Crystals of space group P4/mmm: maximum atomic spin moment and degree of spin polarisation near the Fermi level

With PBE in FLEUR MaX-R8.1, the maximum atomic spin moment and degree of spin polarisation near the Fermi level were calculated for 14 crystals of space group P4/mmm. The table collects the results. The geometries come from an earlier relaxation with PBEsol. Mean atomic masses are derived from the formulas and do not come from the calculations.

```
crystal     max. spin moment of an atom (μB)  mean atomic mass (u)  degree of spin polarisation (%)
Fe5CoCuPt                              2.609                    75                               43
Co3Ir                                  1.724                    92                               18
Co3PdPt2                               1.899                   112                               68
Mn2GaNiN                               1.561                    50                                1
TiAl4Ag2Mo                             1.058                    58                               19
MnFe6Pt                                2.406                    73                                2
GaCo2NiN                               0.686                    52                               18
Sr2CrAgO4                              2.993                    50                               75
AlGaNi6                                0.201                    56                               29
Fe2CoRu                                2.610                    68                               10
Ba2NbFeO6                              3.318                    52                               45
Ba2TaFeO6                              3.379                    61                               52
HfVO4                                  1.005                    49                              100
TaCrC2                                 1.996                    64                               45
```

No clear connection between degree of spin polarisation near the Fermi level and maximum atomic spin moment can be seen in these data.

As with any set of calculations of this kind, it remains open whether every crystal can be made. Some are known only on paper.